For 14 crystals that contain oxygen, GPAW 26.7.0 calculations at the PBE level give the band gap and density shown below. The column of mean atomic mass follows directly from each formula.

| crystal | structure | mean atomic mass (u) | band gap (eV) | density (g/cm³) |
|---|---|---|---|---|
| NaCoO2 | P6_3/mmc | 28.5 | 0.847 | 4.858 |
| BiVO4 | I4_1/amd | 54.0 | 2.572 | 6.076 |
| Nb2CO | P-6m2 | 53.5 | 0.000 | 7.848 |
| TiTaO4 | Pmn2_1 | 48.8 | 0.000 | 7.062 |
| ZrHfTiGeO8 | P2 | 43.2 | 3.026 | 5.579 |
| SeO2 | P4_2/mnm | 37.0 | 0.000 | 5.059 |
| NiO2 | Fd-3m | 30.2 | 1.164 | 4.743 |
| CsCr2O6 | Fd-3m | 37.0 | 0.000 | 4.617 |
| LaTaO4 | P-4m2 | 64.0 | 2.045 | 8.300 |
| HfGeSn2O8 | Imm2 | 51.4 | 1.484 | 7.155 |
| Na2WSnO6 | R-3 | 44.5 | 2.751 | 6.125 |
| SnHClO | Pmm2 | 42.8 | 1.179 | 3.905 |
| PbAs2O6 | P-31m | 50.3 | 2.075 | 6.302 |
| BaSrZr2O6 | Fm-3m | 50.3 | 3.220 | 5.660 |

The density is mostly higher where the mean atomic mass is higher. Compare BiVO4 with TiTaO4. With 54.0 u, BiVO4 has the higher mean atomic mass (against 48.8 u), yet its density of 6.076 g/cm³ is lower than the 7.062 g/cm³ of TiTaO4. The volume per atom explains it. Each atom of BiVO4 occupies 14.753 Å³, against 11.476 Å³ in TiTaO4, enough to make BiVO4 the less dense of the two although its atoms are heavier. The mean atomic mass of BiVO4 (54.0 u) is close to that of Nb2CO (53.5 u). Their densities, 6.076 g/cm³ and 7.848 g/cm³, are not.

Calculations of this kind leave open whether all these crystals can be made. Some of them exist only on paper.